### Numerical experiment: Debye temperature and Young's modulus of crystals of space group Cm

The following table gives the Debye temperature and Young's modulus of 7 crystals of space group Cm. The values are results of PBEsol calculations carried out in the unnamed plane-wave code.

| crystal | elastic Debye temperature (K) | Young's modulus (GPa) |
|---|---|---|
| Na2Mg2SbP | 258.6 | 34.5 |
| Hg4Se3S | 147.8 | 39.1 |
| CdHgS2 | 187.7 | 45.9 |
| AlGa3Te2S4 | 247.1 | 47.9 |
| Zn3Ga3Sb2AsS3 | 304.4 | 85.6 |
| Ge7Sn | 314.4 | 100.6 |
| Si6GeSn | 463.9 | 130.4 |

No crystal in the table exceeds Si6GeSn in Young's modulus (130.4 GPa), and none falls below Na2Mg2SbP (34.5 GPa). The Young's modulus and the Debye temperature broadly go together: crystals whose Young's modulus is higher mostly have a higher Debye temperature. A departure from this is found for CdHgS2 and Na2Mg2SbP. Although the Young's modulus of CdHgS2 is higher (45.9 GPa versus 34.5 GPa), its Debye temperature is lower (187.7 K versus 258.6 K). The 4 crystals that contain sulfur have a mean Young's modulus of 54.6 GPa, the remainder one of 88.5 GPa.